## Density and volume per atom in crystals of space group Cmmm

This table gives density and volume per atom for 13 crystals of space group Cmmm, all values calculated with r2SCAN in GPAW 26.7.0.

```
crystal     density (g/cm³)  volume per atom (Å³)
SrZr2PbO6             6.797                 14.01
Ti4CN3                5.265                  9.68
K2PbPBr               3.715                 35.42
ZrSn2Pb3O9            8.794                 13.78
Co3PtSi8              6.179                 13.36
Al4CuRh               4.602                 16.50
TaWO4                10.447                 11.36
Ta2S5                 4.953                 25.01
RuGeO4                6.593                  9.98
Ta2CuO6               8.348                 11.52
Ba3Ge4                5.232                 31.85
CsAsCl4               2.786                 34.73
Ta2Se5                6.309                 28.45
```

The density broadly runs against the volume per atom: crystals whose volume per atom is larger mostly have a lower density. Although the volume per atom of ZrSn2Pb3O9 is larger than that of Ti4CN3 (13.78 Å³ against 9.68 Å³), its density is higher (8.794 g/cm³ against 5.265 g/cm³). In ZrSn2Pb3O9 the mean atomic mass is 73 u, against 31 u in Ti4CN3. This difference makes ZrSn2Pb3O9 denser than Ti4CN3, even though its volume per atom is larger. Averaged over the 5 crystals that contain oxygen, the density is 8.196 g/cm³, compared with 4.880 g/cm³ for the rest. CsAsCl4 has the lowest density (2.786 g/cm³), and TaWO4 the highest (10.447 g/cm³). Calculations of this kind do not show whether all of these crystals can be made, and some exist only on paper.